The minimum direct gap and formation energy given here for 11 crystals that contain niobium are computed values. They come from PBE calculations carried out with GPAW 26.7.0. The mean atomic mass is not a calculated result. It follows directly from the chemical formula.

```
crystal	structure	mean atomic mass (u)	minimum direct gap (eV)	formation energy (eV/atom)
Nb2S5	Pbam	49	0.4	-0.66
NbBiO4	P-4m2	61	1.0	-1.86
Li2NbSbS6	R3	42	0.6	-0.64
Cs4NbAlBr12	R-3m	89	0.3	-1.49
Ca2NbBiO6	I4/m	48	2.0	-2.37
Cs4NbTlBr12	R-3m	99	0.7	-1.36
Ta3NbO10	P4mm	57	1.3	-2.67
Ba2LaNbO6	Fm-3m	60	3.1	-2.98
Ta2NbAsO10	Pm	49	0.7	-2.23
NbTl6AsSe8	P-43m	127	1.1	-0.41
YNbO4	C2/c	41	3.8	-3.20
```

The minimum direct gap of YNbO4 is the largest in this set, at 3.8 eV. At the other end, Cs4NbAlBr12 has a minimum direct gap of 0.3 eV. Formation energy and minimum direct gap tend to move in opposite directions. Where the formation energy is higher, the minimum direct gap is usually smaller.

An example against the trend is NbTl6AsSe8. Its formation energy of −0.41 eV/atom exceeds the −1.49 eV/atom of Cs4NbAlBr12. Its minimum direct gap of 1.1 eV is nonetheless larger than that of Cs4NbAlBr12, which is 0.3 eV. Of the crystals listed, 6 contain oxygen. These have a mean minimum direct gap of 2.0 eV, compared with 0.6 eV for the remainder.